We start from 12 crystals of space group R3m that contain sulfur. For each of them the table gives the lattice parameter a, density of states near the Fermi level and density, calculated at the PBE+D3(BJ) level with VASP 6.6.1.

```
crystal,a (Å),DOS within 0.2 eV of the Fermi level (states/eV per atom),density (g/cm³)
GaAuTeS,4.19,0.119,6.952
In2Te2S,4.09,0.300,6.277
In4Te3S3,3.97,0.318,6.005
In2TeSeS,3.96,0.261,6.049
ZnSnPbS4,3.81,0.277,4.897
ZnGePbS4,3.66,0.360,4.880
CdGeS3,3.60,0.422,4.722
GaAgSeS,3.57,0.824,5.492
ZnSiPbS4,3.55,0.257,4.583
NiPtS2,3.47,0.574,8.370
NbMoS4,3.23,0.415,4.970
ReMoS4,3.15,0.637,6.659
```

Crystals with a higher density of states near the Fermi level mostly have a smaller lattice parameter a, although this is a tendency rather than a strict rule. In4Te3S3 and ZnSiPbS4 go against this. The density of states near the Fermi level is higher for In4Te3S3 (0.318 states/eV per atom) than for ZnSiPbS4 (0.257 states/eV per atom), whereas the lattice parameter a of In4Te3S3, 3.97 Å, is larger than that of ZnSiPbS4, 3.55 Å. The density of states near the Fermi level is highest for GaAgSeS, at 0.824 states/eV per atom, and lowest for GaAuTeS, at 0.119 states/eV per atom. A calculation like this cannot show that a crystal can be made, and some of the crystals listed have so far existed only on paper.